Listed here are 11 sheets that contain tungsten together with their band gap, mean nearest-neighbour distance and electron affinity, which were computed with rev-vdW-DF2 using VASP 6.6.1.

| crystal | form | band gap (eV) | mean nearest-neighbour distance (Å) | electron affinity (eV) |
|---|---|---|---|---|
| WTe2 | turned 180°, Te over W | 1.021 | 2.7351 | 3.8 |
| WSe2 | single layer | 1.621 | 2.5441 | 3.7 |
| WMoTe2S2 | single layer | 1.329 | 2.5122 | 3.9 |
| W2Se3S | single layer | 1.633 | 2.4767 | 3.8 |
| WSeS | single layer | 1.754 | 2.4548 | 3.8 |
| W2SeS3 | 4 layers | 1.006 | 2.4348 | 4.0 |
| W2MoS6 | single layer | 1.747 | 2.4123 | 4.2 |
| WMoS4 | single layer | 1.769 | 2.4097 | 4.3 |
| WS3 | single layer | 1.060 | 2.2255 | 4.9 |
| WO2 | turned 180°, O over a hollow | 1.176 | 2.0510 | 5.3 |
| WCl2O2 | 2 layers | 1.879 | 1.9972 | 6.2 |

The electron affinity and the mean nearest-neighbour distance tend to move in opposite directions: where the electron affinity is larger, the mean nearest-neighbour distance is mostly smaller. WMoTe2S2 and WSeS go against this: WMoTe2S2 has the larger electron affinity of the two (3.9 eV against 3.8 eV), yet its mean nearest-neighbour distance is larger (2.5122 Å against 2.4548 Å). Among the entries, WTe2 has the largest mean nearest-neighbour distance at 2.7351 Å, while WCl2O2 has the smallest, at 1.9972 Å.